For this exercise we took 8 crystals of space group Cm and calculated their effective electron mass, mean nearest-neighbour distance and electronic permittivity with PBEsol, using VASP 6.6.1. The results are in the table.

```
crystal         electron mass (mₑ)  mean nearest-neighbour distance (Å)  electronic relative permittivity
B6Sb5As                        0.3                                 2.18                              11.2
GaBAsN                         0.4                                 1.81                              10.4
MgZn2Al3Sb3Te3                 0.1                                 2.65                               9.9
Ga3B3As2N4                     0.4                                 1.77                               9.2
Be3CdTe4                       0.4                                 2.48                               7.8
TiSiN2O                        1.7                                 1.72                               5.4
Mg4TeSe3                       0.2                                 2.60                               5.0
La2SiGeO7                      0.5                                 1.82                               3.4
```

As a rule, a larger mean nearest-neighbour distance went along with a smaller effective electron mass in this table. The rule was a tendency, and it had exceptions. The trend did not hold for every pair. La2SiGeO7 had the larger mean nearest-neighbour distance (1.82 Å against 1.77 Å), yet its effective electron mass (0.5 mₑ) was larger than that of Ga3B3As2N4 (0.4 mₑ).